**Computed electronic permittivity and band gap for crystals that contain titanium**

Calculated with PBEsol in VASP, the electronic permittivity and band gap of 7 crystals that contain titanium are collected in the table below.

| crystal | structure | electronic relative permittivity | band gap (eV) |
|---|---|---|---|
| Ba2ZrTiO6 | Amm2 | 5.21 | 2.71 |
| La2MgTiO6 | R-3 | 5.27 | 3.25 |
| ZrTiO4 | I-4m2 | 5.61 | 2.23 |
| TiGe3O8 | P-4m2 | 2.52 | 3.55 |
| TiGe3O8 | P3m1 | 2.52 | 3.21 |
| SrTi2PbO6 | Imm2 | 6.92 | 2.11 |
| SrTiO3 | R3m | 6.25 | 1.91 |

In general, a higher electronic permittivity goes with a smaller band gap in this table. The tendency does not hold for La2MgTiO6 and Ba2ZrTiO6. Of the two, La2MgTiO6 has the higher electronic permittivity (5.27 against 5.21), while its band gap is larger: 3.25 eV against 2.71 eV.

Band gaps calculated with PBEsol are usually smaller than measured ones.